For this report, 7 crystals of three elements were studied. Their degree of spin polarisation near the Fermi level and maximum atomic spin moment, as calculated with revPBE in PySCF 2.15.1, are shown in the table. The crystal structures used here had been relaxed beforehand with a different method, PBE. The mean atomic mass is included for comparison. It is found from the formula rather than from the calculations.

| crystal | structure | degree of spin polarisation (%) | mean atomic mass (u) | max. spin moment of an atom (μB) |
|---|---|---|---|---|
| FeCoB2 | Amm2 | 31.6 | 34.1 | 1.2 |
| CaMnSi | P4/nmm | 34.0 | 41.0 | 2.5 |
| Al2CoCu | P4/mmm | 9.5 | 44.1 | 0.6 |
| Mn3GaN | Pm-3m | 26.4 | 49.7 | 1.2 |
| NdGaO3 | cubic perovskite | 90.6 | 52.4 | 3.3 |
| Gd3AlB | Pm-3m | 63.1 | 101.9 | 7.3 |
| Gd3AlC | Pm-3m | 25.8 | 102.1 | 7.2 |

The largest maximum atomic spin moment is found for Gd3AlB and the smallest for Al2CoCu, with values of 7.3 μB and 0.6 μB. When the crystals are compared, those with a larger maximum atomic spin moment usually also show a higher mean atomic mass, though there may be exceptions. FeCoB2 departs from this tendency: its maximum atomic spin moment is larger than that of Al2CoCu (1.2 μB against 0.6 μB), yet its mean atomic mass is lower (34.1 u against 44.1 u). The mean maximum atomic spin moment is 5.0 μB for the 3 crystals that contain aluminium and 2.0 μB for the others.